**Calculated density, formation energy and mean nearest-neighbour distance of crystals that contain nitrogen**

Scope: 16 crystals that contain nitrogen. Quantities: density, formation energy and mean nearest-neighbour distance. Method: optB88-vdW, run in CP2K 2026.2.

```
crystal     structure  density (g/cm³)  formation energy (eV/atom)  mean nearest-neighbour distance (Å)
Sr2N             R-3m              3.6                     -0.7393                                2.605
ZnGe4PbN2       P-6m2              6.6                      0.3048                                2.442
GeSnN2           R-3m              6.7                      0.5139                                2.344
Zr2BrN2Cl        Pmm2              4.4                     -2.0503                                2.330
Zr3HfCN3         Amm2              8.6                     -1.8640                                2.278
TaMoN2          P-6m2             11.9                     -0.9600                                2.210
HfTiN2Cl2      P2_1/m              5.0                     -2.0159                                2.193
HfW2CN2          P3m1             15.0                     -0.6333                                2.174
YGa2N3           Immm              6.4                     -0.7094                                2.159
TaMoCN            R3m             11.5                     -0.6459                                2.141
Ta2NbN3           P-6             11.9                     -1.4494                                2.084
GaAlN2           R-3m              5.7                     -0.8031                                2.072
Ta2VN3            P-6             11.7                     -1.3707                                2.054
Mg3ZnSi4N8         P1              3.5                     -1.2567                                1.833
B2AsN           P-6m2              3.4                      0.6064                                1.763
InB4N5            R3m              4.9                     -0.6378                                1.645
```

The formation energy ranges from -2.0503 eV/atom for Zr2BrN2Cl to 0.6064 eV/atom for B2AsN. The data give no clear link between the formation energy and the mean nearest-neighbour distance. The 3 crystals that contain hafnium have a mean formation energy of -1.5044 eV/atom. The others average -0.7075 eV/atom.

Whether all listed crystals can be made is not established by these calculations. Some are known only on paper.